# Computed band gaps of crystals that contain titanium

The band gaps of 11 crystals that contain titanium were calculated with WC in SIESTA 5.4.2 and are gathered in the table that follows. The geometries are taken from an earlier relaxation carried out with PBEsol. Unlike the other columns, the mean atomic mass comes from the formula alone and not from the calculations.

| crystal | structure | mean atomic mass (u) | band gap (eV) |
|---|---|---|---|
| La2TiCoS6 | P4/mmm | 57.70 | 0.000 |
| TiSi | Pnma | 37.98 | 0.000 |
| TiF2 | fluorite | 28.62 | 0.338 |
| TiNbCrN3 | P-3m1 | 39.13 | 0.000 |
| Na2TiO3 | C2/c | 23.64 | 3.380 |
| ZrTiO4 | P2_1/m | 33.85 | 3.024 |
| TiSiO4 | P2 | 23.32 | 3.974 |
| Ti2SnPbO6 | P4/mmm | 51.76 | 1.196 |
| Na2La2Ti3O10 | I4/mmm | 36.91 | 2.090 |
| HfTiN2 | P-6m2 | 63.59 | 0.000 |
| TiNbSi2 | Cmmm | 49.24 | 0.000 |

Sorting the table by mean atomic mass shows the band gap changing in the opposite direction in most cases, if not in all. Not every pair follows it, however. For Ti2SnPbO6 the mean atomic mass is 51.76 u and for TiSi it is 37.98 u, so Ti2SnPbO6 has the higher mean atomic mass, but its band gap of 1.196 eV is larger than the 0.000 eV found for TiSi. Averaged over the 5 crystals that contain oxygen, the band gap is 2.733 eV, against 0.056 eV for the rest. These results say nothing about whether each crystal can be made, and some of the structures exist only on paper.